We worked through 15 crystals of space group R3 in VASP, computing the effective electron mass and minimum direct gap of each with r2SCAN, and the results went into the table below. Before any of this, the crystal structures had been relaxed with PBE.

| crystal | electron mass (mₑ) | minimum direct gap (eV) |
|---|---|---|
| Y3GaO6 | 0.468 | 4.804 |
| CaSc2SnO6 | 0.591 | 4.116 |
| AlGa2InO6 | 0.258 | 3.178 |
| Mg2SiSnO6 | 0.388 | 4.133 |
| LaYAlGaO6 | 0.640 | 5.348 |
| NaLiTaNbO6 | 1.432 | 3.641 |
| Sc2GaInO6 | 0.395 | 3.857 |
| Al3GaO6 | 0.386 | 5.392 |
| Sc2SnPbO6 | 0.810 | 2.751 |
| Lu2ScAlO6 | 0.833 | 5.365 |
| LaY2ScO6 | 0.946 | 5.008 |
| Mg2ZrSiO6 | 1.201 | 5.264 |
| ScAlIn2O6 | 0.343 | 3.370 |
| Li2NbAsO6 | 1.099 | 3.264 |
| BaSc2SnO6 | 0.561 | 3.500 |

We looked for a link between minimum direct gap and effective electron mass and, for these crystals, did not find a clear one. The 3 crystals that contain yttrium had a mean minimum direct gap of 5.053 eV, compared with 3.986 eV for the others. The calculations said nothing about whether all of these crystals can be made. A few of them exist only on paper.